Below you will find band gap, ionisation energy and electron affinity of 9 films with (001) faces. The numbers come from HSEsol calculations run in VASP. The geometries were taken as relaxed with r2SCAN, a different method from the one used for these results.

```
crystal      crystal structure    film  band gap (eV)  ionisation energy (eV)  electron affinity (eV)
MgTe(001)            rock salt  11.9 Å           1.38                     5.5                    4.16
YWN3(001)                 C2/c  11.6 Å           2.57                     6.3                    3.71
YbS(001)             rock salt  17.0 Å           2.72                     5.7                    2.98
MgZnO2(001)           I4_1/amd  10.6 Å           2.95                     5.5                    2.60
CaTiO3(001)               Pnma   8.0 Å           3.71                     7.2                    3.46
TiO2(001)                 Pnma   9.0 Å           4.05                     7.7                    3.63
Ta2O5(001)                C2/c   5.4 Å           4.09                     8.6                    4.52
ScGaO3(001)               Pnma  10.0 Å           4.41                     7.5                    3.08
BeO(001)              P4_2/mnm   8.1 Å           7.01                     8.3                    1.28
```

If we split the table, the 6 crystals that contain oxygen come to 7.5 eV on average for ionisation energy, and the remaining ones to 5.8 eV. In most cases a higher ionisation energy goes along with a larger band gap. Compare YWN3(001) with MgZnO2(001): YWN3(001) has the higher ionisation energy, 6.3 eV against 5.5 eV, and still its band gap is smaller, 2.57 eV against 2.95 eV.